This entry gives lattice parameter a and density for 9 crystals of space group P3m1 that contain antimony. The values come from WC calculations in GPAW 26.7.0. The mean atomic mass is given for reference. It follows directly from the formula.

```
crystal	a (Å)	mean atomic mass (u)	density (g/cm³)
GaIn2Sb3	4.504	110.8	5.684
In2SbAs	4.441	106.6	5.667
In3SbAs2	4.397	102.7	5.664
GaInSbAs	4.293	95.3	5.556
Ga3SbAs2	4.127	80.1	5.353
GaAlSb2	4.324	85.1	4.897
AlGa2SbAs2	4.124	73.0	4.876
Al2GaSb3	4.343	81.5	4.676
Al3SbAs2	4.128	58.8	3.918
```

The lattice parameter a of GaIn2Sb3 is 4.504 Å, the largest here. The lattice parameter a of AlGa2SbAs2 is 4.124 Å, the smallest here. The mean atomic mass follows the lattice parameter a in most cases. A larger lattice parameter a tends to mean a higher mean atomic mass.

An example that breaks the trend is Al2GaSb3, whose lattice parameter a of 4.343 Å is larger than the 4.293 Å of GaInSbAs, but whose mean atomic mass of 81.5 u is lower than the 95.3 u of GaInSbAs. Mean lattice parameter a: 4.409 Å for the 4 crystals that contain indium, 4.209 Å for the rest. For Al3SbAs2 4.128 Å, Ga3SbAs2 4.127 Å, In3SbAs2 4.397 Å, only one element differs, going down its group. The lattice parameter a is not monotonic along the series.